### Crystals of three elements: calculated density and mean nearest-neighbour distance

The values in this table were calculated, not taken from elsewhere: density and mean nearest-neighbour distance for 11 crystals of three elements, from PBEsol runs in VASP.

```
crystal   structure  density (g/cm³)  mean nearest-neighbour distance (Å)
GaIn5N6          R3            6.838                                 2.07
Y2AgO4       I4/mmm            6.369                                 2.16
Sc2InN3        C2/m            5.851                                 2.23
NbGe2B          R3m            6.870                                 2.37
NiPtSi        P-62m           12.101                                 2.39
HfTaNi6       P-6m2           12.189                                 2.49
Ni2AuSn        Ama2           12.426                                 2.58
LiPdPt3        P2/m           16.247                                 2.68
GaIn2S3       P-3m1            5.290                                 2.71
Ge8Se5S3       C2/m            5.395                                 2.72
CaHfAu10     P6/mmm           15.556                                 2.79
```

The density ranged from 5.290 g/cm³ for GaIn2S3 up to 16.247 g/cm³ for LiPdPt3. The density did not follow the mean nearest-neighbour distance in any clear way here. With almost equal mean nearest-neighbour distance, 2.37 Å for NbGe2B and 2.39 Å for NiPtSi, the two still differed clearly in density, 6.870 g/cm³ against 12.101 g/cm³. For the 3 crystals that contain indium, the density averaged 5.993 g/cm³, compared with 10.894 g/cm³ for the remaining ones.